For 9 films with (010) faces we compute the work function and surface energy with PBE in Quantum ESPRESSO. The table gives the values.

```
crystal,crystal structure,film,work function (eV),surface energy (J/m²)
W2Mo(010),Fmmm,6.8 Å,4.80,3.19
NiRuGe2(010),Pmn2_1,5.7 Å,4.63,2.14
NbWMo(010),Fmm2,11.4 Å,4.55,2.80
NiGe(010),Pnma,7.0 Å,4.55,1.42
WMoSi4(010),Cmmm,3.9 Å,4.49,2.33
V3Ga(010),Cmmm,8.3 Å,4.48,1.71
GaAu(010),Pnma,5.6 Å,4.24,0.71
Ti2GaSi(010),Pmc2_1,15.3 Å,4.22,2.13
Li2CuO2(010),Immm,5.6 Å,3.45,0.51
```

The table shows a tendency for the surface energy to increase with the work function. A comparison of NiGe(010) and Ti2GaSi(010) runs against this tendency. NiGe(010) has the larger work function of the two (4.55 eV against 4.22 eV), while its surface energy (1.42 J/m²) is lower than that of Ti2GaSi(010) (2.13 J/m²). W2Mo(010) gives the largest work function, 4.80 eV. At the other end, Li2CuO2(010) gives 3.45 eV.